Crystals that contain titanium and their calculated elastic constant C13, elastic constant C44, elastic constant C11 and density

For 18 crystals that contain titanium, the elastic constant C13, elastic constant C44, elastic constant C11 and density were obtained from PET-OMat-S calculations carried out in UPET 0.3.1, and the results are compiled below.

| crystal | structure | C13 (GPa) | C44 (GPa) | C11 (GPa) | density (g/cm³) |
|---|---|---|---|---|---|
| HfTiGe | R3m | 79.88 | 73.11 | 108 | 8.277 |
| TiAl | P4/mmm | 90.26 | 115.18 | 181 | 3.829 |
| Ti3Al2Mo | P-3m1 | 73.80 | 46.25 | 219 | 5.042 |
| Ti6SiSnB | P-6 | 89.72 | 95.00 | 233 | 5.183 |
| TiNbCo2 | P4/mmm | 143.20 | 70.02 | 262 | 7.892 |
| TiWC2 | P3m1 | 92.88 | 76.03 | 294 | 8.966 |
| TiTa2Si2 | P4/mbm | 128.24 | 138.31 | 329 | 9.925 |
| TiNbC | P3m1 | 84.82 | 33.36 | 337 | 6.147 |
| Ti2TaRu3 | P4/mmm | 166.20 | 87.33 | 346 | 10.657 |
| TiNb3Co8 | P-4m2 | 139.95 | 123.56 | 353 | 8.804 |
| Ti2NbAlRu4 | R-3m | 145.75 | 119.48 | 353 | 8.715 |
| TiVC | P3m1 | 76.11 | 36.31 | 364 | 5.120 |
| TiCrN2 | P-6 | 102.66 | 109.31 | 403 | 5.559 |
| Hf2Ti2NbN5 | R3m | 198.13 | 173.93 | 438 | 9.527 |
| HfTi2CN2 | P-3m1 | 142.70 | 172.17 | 464 | 8.206 |
| ZrTi4N5 | I4/m | 138.27 | 124.07 | 475 | 5.750 |
| TiTaNbC3 | P3m1 | 177.53 | 196.39 | 511 | 9.021 |
| Ti3NbN4 | I4/mmm | 140.25 | 120.36 | 544 | 6.065 |

The densities range from 3.829 g/cm³ for TiAl to 10.657 g/cm³ for Ti2TaRu3. Crystals with a higher elastic constant C13 tend to show a higher density as well. An exception is provided by TiNbCo2 and TiWC2: TiNbCo2 has the higher elastic constant C13 (143.20 GPa against 92.88 GPa), yet its density is lower (7.892 g/cm³ against 8.966 g/cm³). Although the elastic constants C13 of TiNb3Co8 and ZrTi4N5 are almost equal, at 139.95 GPa and 138.27 GPa, their densities differ markedly, at 8.804 g/cm³ and 5.750 g/cm³. The mean density is 9.868 g/cm³ for the 3 members that contain tantalum and 6.872 g/cm³ for the remainder of the set.